The table below lists the volume per atom and formation energy of 9 crystals of three elements, as I calculated them with PET-MAD-S 1.6 in UPET 0.3.1.

| crystal | structure | volume per atom (Å³) | formation energy (eV/atom) |
|---|---|---|---|
| GeSn3C6 | Cm | 16.1 | 0.8766 |
| Ge8Se5S3 | C2/m | 21.5 | −0.1454 |
| SiGe5N8 | Pm | 12.0 | −0.3680 |
| Ba2Si3Ge | Imm2 | 26.4 | −0.4484 |
| HfTiSi | P6_3/mmc | 16.7 | −0.5523 |
| TiP2S6 | Fdd2 | 26.1 | −0.7403 |
| Zn2HgS3 | Imm2 | 21.5 | −0.7480 |
| Sr2AuP | Heusler | 26.4 | −1.0301 |
| Mg5Cd3Se8 | P222 | 27.2 | −1.2064 |

I find that a larger volume per atom usually goes with a lower formation energy here. One deviation concerns Ba2Si3Ge and Zn2HgS3: with 26.4 Å³ against 21.5 Å³, Ba2Si3Ge has the larger volume per atom, yet its formation energy, −0.4484 eV/atom, is higher than the −0.7480 eV/atom of Zn2HgS3. In this table the largest volume per atom belongs to Mg5Cd3Se8, with 27.2 Å³, and the smallest volume per atom to SiGe5N8, with 12.0 Å³. Separating out the 3 crystals that contain silicon gives a mean volume per atom of 18.4 Å³ for them and 23.1 Å³ for the rest.